Calculations with SevenNet 0.13.0 at the SevenNet-0 level supply the mean nearest-neighbour distance and density of the 8 crystals of space group P-43m assembled in the table. The mean atomic mass requires no calculation, since it is fixed by the formula of each crystal.

\begin{tabular}{lrrr}
\hline
crystal & mean nearest-neighbour distance (Å) & density (g/cm³) & mean atomic mass (u) \\
\hline
Y4ZnN4O & 2.06 & 5.55 & 49 \\
Cd4Te3Se & 2.78 & 5.45 & 114 \\
Y4ZnAs4O & 2.33 & 5.39 & 74 \\
In4As3P & 2.62 & 5.18 & 89 \\
Y4ZnP4O & 2.28 & 4.50 & 56 \\
Ti4H3F5 & 2.04 & 4.31 & 24 \\
AlB3N4 & 1.65 & 3.39 & 14 \\
Al3GaP4 & 2.38 & 2.73 & 34 \\
\hline
\end{tabular}

The data suggest that the mean atomic mass is generally higher in crystals whose mean nearest-neighbour distance is larger. One pair that goes against it is Al3GaP4 and Y4ZnP4O. Although Al3GaP4 has the larger mean nearest-neighbour distance, 2.38 Å compared with 2.28 Å, its mean atomic mass of 34 u is lower than the 56 u of Y4ZnP4O.